The change in volume per atom, maximum gap near the Fermi level, maximum atomic spin moment and distance to the site's neighbours of point defects in crystals that contain aluminium

For 7 point defects in crystals that contain aluminium, the change in volume per atom, maximum gap near the Fermi level, maximum atomic spin moment and distance to the site's neighbours were calculated with r2SCAN+rVV10 using the unnamed code, and the results are gathered in the following table.

```
crystal,crystal structure,defect,change in volume (%),max. gap near the Fermi level (eV),max. spin moment of an atom (μB),mean distance to neighbours (Å)
LuScAl2O6,P-3m1,"Cl-doped, cell of 30 atoms",4.35,4.243,0.16,2.184
YAl3B4O12,R32,"Zn-doped, cell of 40 atoms",2.02,5.662,0.13,2.023
Zn2AlCuTe4,I-42m,"Pb-doped, cell of 40 atoms",2.05,1.042,0.10,2.966
YAlO3,Pnma,"Cd-doped, cell of 40 atoms",4.19,5.612,0.18,2.133
AlBO3,R-3c,"Si-doped, cell of 40 atoms",1.42,4.674,0.29,1.986
ZnAl2O4,spinel,"Co-doped, cell of 28 atoms",0.13,2.445,2.52,1.948
MgAl2O4,Cmcm,"Cd-doped, cell of 70 atoms",2.01,5.330,0.28,2.146
```

There is a general tendency for the change in volume per atom to increase along with the distance to the site's neighbours: a larger distance to the site's neighbours usually goes together with a larger change in volume per atom. An exception can be seen in Pb-doped Zn2AlCuTe4 compared with Cl-doped LuScAl2O6, since Pb-doped Zn2AlCuTe4 has a larger distance to the site's neighbours (2.966 Å as opposed to 2.184 Å) but a smaller change in volume per atom (2.05 % as opposed to 4.35 %). Of all the crystals listed, Pb-doped Zn2AlCuTe4 shows the largest distance to the site's neighbours (2.966 Å), while the smallest distance to the site's neighbours belongs to Co-doped ZnAl2O4 (1.948 Å). Cl-doped LuScAl2O6 and Cd-doped MgAl2O4 have nearly the same distance to the site's neighbours, 2.184 Å and 2.146 Å, yet their values of change in volume per atom differ clearly, at 4.35 % and 2.01 %.